### Films with (010) faces: work function and mean nearest-neighbour distance

Below are the work function and mean nearest-neighbour distance of 16 films with (010) faces. Each value was computed with PBEsol in the unnamed plane-wave code.

| crystal | crystal structure | film | work function (eV) | mean nearest-neighbour distance (Å) |
|---|---|---|---|---|
| CN(010) | – | 11 Å, C at the surface | 4.159 | 1.409 |
| AlWO4(010) | P2_1/c | 6.8 Å | 4.582 | 1.847 |
| Si4C(010) | C2/m | 7.0 Å | 4.643 | 1.981 |
| Ti2CN(010) | C2/m | 4.5 Å | 3.796 | 2.064 |
| Hf2TiC3(010) | Cmmm | 6.8 Å | 4.257 | 2.219 |
| CoNi2PtSi4(010) | – | 12 Å, Pt at the surface | 4.698 | 2.280 |
| TaAsP(010) | C2/m | 5.0 Å | 4.595 | 2.435 |
| HfPtSi2(010) | Pmn2_1 | 5.7 Å | 4.512 | 2.480 |
| Al3Cu2(010) | C2/m | 17.5 Å | 4.127 | 2.521 |
| Al2Cu2Sn(010) | – | 9 Å, Sn at the surface | 4.226 | 2.551 |
| Ti4PtSi2Ge(010) | – | 7 Å, Pt at the surface | 4.073 | 2.554 |
| LaPt2SiGe(010) | Pmm2 | 15.1 Å | 4.088 | 2.581 |
| TiW7(010) | Cmmm | 4.5 Å | 4.702 | 2.585 |
| Ti2VSi3(010) | – | 12 Å, V at the surface | 4.002 | 2.622 |
| TiW(010) | Cmmm | 11.3 Å | 4.719 | 2.677 |
| AgAu3(010) | C2/m | 5.7 Å | 4.846 | 2.756 |

- Sorted by mean nearest-neighbour distance, the crystals show no systematic order in work function.
- Of the crystals in the table, 3 contain tungsten. Their mean work function is 4.668 eV, against 4.309 eV for the remaining crystals.
- Of the crystals listed, AgAu3(010) has the largest work function, 4.846 eV, and Ti2CN(010) has the smallest, 3.796 eV.